# The formation energy, density and mean nearest-neighbour distance of crystals that contain titanium

For this part of the work we calculated the formation energy, density and mean nearest-neighbour distance of 21 crystals that contain titanium, using SevenNet-l3i5 as implemented in SevenNet 0.13.0, and the results are collected in the table below. Unlike the other columns, the mean atomic mass was not calculated but taken from the formula of each crystal.

```
crystal	structure	formation energy (eV/atom)	density (g/cm³)	mean nearest-neighbour distance (Å)	mean atomic mass (u)
Ca2LiLaTi4O12	I4/mmm	-3.0360	4.3	2.098	30.47
LaScTi2O6	Cm	-3.0330	5.0	2.022	37.56
Li4Ti2SiGeO10	P-4m2	-2.5244	3.3	1.793	21.34
Ba2Ca2TiRuO8	Amm2	-2.4811	5.2	2.141	45.12
TiAl2PbO6	I-42m	-2.3610	6.6	1.985	40.50
TiGeO4	Cmmm	-2.3159	5.0	1.927	30.75
Ti2Pb2O5	P4/mmm	-2.0573	7.5	2.150	65.57
TiGa3O6	R3	-2.0348	5.7	1.961	35.30
Zr5TiN6	P-3m1	-1.6991	6.9	2.271	49.00
ZrTiNb2N4	P4mm	-1.3123	7.2	2.170	47.62
Hf3TiS8	P-4m2	-1.2249	5.7	2.526	69.98
Ti4C3N	R-3m	-1.1463	5.0	2.141	30.19
TiTaC2	R-3m	-0.8211	9.8	2.201	63.21
TiAlRu2	P4/mmm	-0.7739	8.1	2.639	69.25
TiSi	Cmmm	-0.5553	4.3	2.636	37.98
TiMoSi4	F222	-0.5447	5.1	2.534	42.69
HfTiNb2Si8	Amm2	-0.5350	5.8	2.532	53.07
Ti3Si4Ge2	C222	-0.5269	5.0	2.550	44.58
Ti2CoCu2Pt2Ru	Pmmm	-0.4682	11.6	2.611	96.62
TiInP2	P4/mmm	-0.4185	5.0	2.619	56.16
TiSi2GeSn2C2	P3m1	0.4974	4.8	2.204	54.76
```

The table suggests that a larger mean nearest-neighbour distance goes, more often than not, with a higher formation energy. This tendency does not hold everywhere. TiAlRu2 has a larger mean nearest-neighbour distance than TiSi2GeSn2C2 (2.639 Å against 2.204 Å), yet its formation energy of -0.7739 eV/atom is lower than the 0.4974 eV/atom of TiSi2GeSn2C2. A further exception appears in the comparison of Ca2LiLaTi4O12 with TiGeO4, where the larger mean nearest-neighbour distance belongs to Ca2LiLaTi4O12 (2.098 Å as opposed to 1.927 Å) even though the formation energy of Ca2LiLaTi4O12, -3.0360 eV/atom, is lower than that of TiGeO4, -2.3159 eV/atom. The mean formation energy of the 8 crystals that contain oxygen is -2.4804 eV/atom. The crystals that remain have a mean formation energy of -0.7330 eV/atom. Among these crystals, TiSi2GeSn2C2 has the highest formation energy, at 0.4974 eV/atom, while Ca2LiLaTi4O12 has the lowest, at -3.0360 eV/atom.